Band gap, electron affinity and ionisation energy across a set of films that contain nitrogen

The table below gives the band gap, electron affinity and ionisation energy of 10 films that contain nitrogen, calculated with revPBE in SIESTA. Keep in mind that the structures were not relaxed with the same method: the relaxation was done with PBE.

<table>
<tr><th>crystal</th><th>crystal structure</th><th>film</th><th>band gap (eV)</th><th>electron affinity (eV)</th><th>ionisation energy (eV)</th></tr>
<tr><td>SiGeN2O(100)</td><td>P2_1</td><td>19.3 Å</td><td>3.0</td><td>3.609</td><td>6.62</td></tr>
<tr><td>GaN(10-10)</td><td>wurtzite</td><td>5.6 Å</td><td>2.0</td><td>3.518</td><td>5.48</td></tr>
<tr><td>B2PN(11-20)</td><td>R3m</td><td>5.8 Å</td><td>1.2</td><td>4.072</td><td>5.28</td></tr>
<tr><td>Al3GaPN3(11-20)</td><td>P3m1</td><td>5.0 Å</td><td>1.3</td><td>3.734</td><td>4.98</td></tr>
<tr><td>Sc4InN5(110)</td><td>I4/mmm</td><td>4.6 Å</td><td>1.1</td><td>2.352</td><td>3.42</td></tr>
<tr><td>YScInN3(11-20)</td><td>P3m1</td><td>6.7 Å</td><td>1.0</td><td>2.387</td><td>3.37</td></tr>
<tr><td>YSc4N5(100)</td><td>C2/m</td><td>18.8 Å</td><td>0.3</td><td>2.964</td><td>3.29</td></tr>
<tr><td>Sc2AlN3(001)</td><td>Immm</td><td>18.5 Å</td><td>0.7</td><td>2.094</td><td>2.80</td></tr>
<tr><td>YSc2N3(010)</td><td>Immm</td><td>4.7 Å</td><td>0.5</td><td>2.146</td><td>2.69</td></tr>
<tr><td>Ca3BN3(110)</td><td>P4/mmm</td><td>12.6 Å</td><td>1.0</td><td>1.213</td><td>2.22</td></tr>
</table>

In most cases, going to a crystal with a larger band gap also brings a higher ionisation energy. A counterexample is Ca3BN3(110), which has a larger band gap than YSc4N5(100) (1.0 eV against 0.3 eV) and still an ionisation energy that is lower (2.22 eV against 3.29 eV). It helps to group the crystals. Those that contain scandium, 5 in all, have a mean band gap of 0.7 eV, while the others come to 1.7 eV.